### Effective electron mass, effective hole mass and band gap for a set of single layers

Listed here are 8 single layers together with their effective electron mass, effective hole mass and band gap. The calculations used revTPSS as implemented in VASP.

| crystal | electron mass (mₑ) | hole mass (mₑ) | band gap (eV) |
|---|---|---|---|
| AgBiP2Se6 | 0.196 | 0.95 | 1.6 |
| AgBiSb2Se6 | 0.130 | 0.26 | 0.7 |
| AgBiAs2Se6 | 0.151 | 0.31 | 0.9 |
| PbSe | 0.128 | 0.13 | 1.4 |
| Pb8Se5S3 | 0.143 | 0.15 | 1.5 |
| PbS | 0.158 | 0.17 | 1.7 |
| Ge2Bi2S5 | 0.153 | 2.87 | 0.7 |
| W2MoSe2S4 | 0.453 | 0.49 | 1.8 |

On the whole, effective electron mass follows band gap: where the band gap is larger, the effective electron mass tends to be larger. The trend does not hold for PbSe and Ge2Bi2S5. Although the band gap of PbSe is larger (1.4 eV versus 0.7 eV), its effective electron mass is smaller (0.128 mₑ versus 0.153 mₑ). The 4 crystals that contain bismuth have a mean band gap of 1.0 eV, the others one of 1.6 eV.